Here we summarize HSE06+BSE calculations in VASP 6.6.1 of the energy of the first bright exciton and exciton binding energy for 13 crystals that contain silicon. Structure relaxation had been done separately, with HSE06.

| crystal | structure | first bright exciton (eV) | binding energy of the lowest direct exciton (eV) |
|---|---|---|---|
| SnSiO4 | P321 | 2.78 | 1.328 |
| SiPbO4 | I-4 | 2.45 | 1.591 |
| Zr2SiGeO8 | I-4m2 | 5.94 | 0.846 |
| SiC2N4 | Pn-3m | 4.24 | 2.045 |
| TiSiO4 | F-43m | 4.10 | 2.287 |
| ZrSiO4 | F-43m | 4.96 | 1.611 |
| SnSiO4 | P312 | 3.56 | 1.782 |
| ZrHfSiGeO8 | I-4m2 | 6.17 | 0.684 |
| Si5SnN8 | Pm | 4.13 | 0.682 |
| TiSiO4 | P2_1 | 4.02 | 1.419 |
| ZrSiO4 | I4_1/amd | 5.85 | 0.919 |
| SnSiO4 | I-4 | 4.02 | 1.695 |
| SiC3N4 | Pm | 4.00 | 0.339 |

The exciton binding energy is largest for TiSiO4 (F-43m), with 2.287 eV, and smallest for SiC3N4, with 0.339 eV. We see no clear trend linking the energy of the first bright exciton to the exciton binding energy in this set. The crystals SnSiO4 (I-4) and SiC3N4 have nearly the same energy of the first bright exciton, 4.02 eV and 4.00 eV, but clearly different values of exciton binding energy, 1.695 eV and 0.339 eV.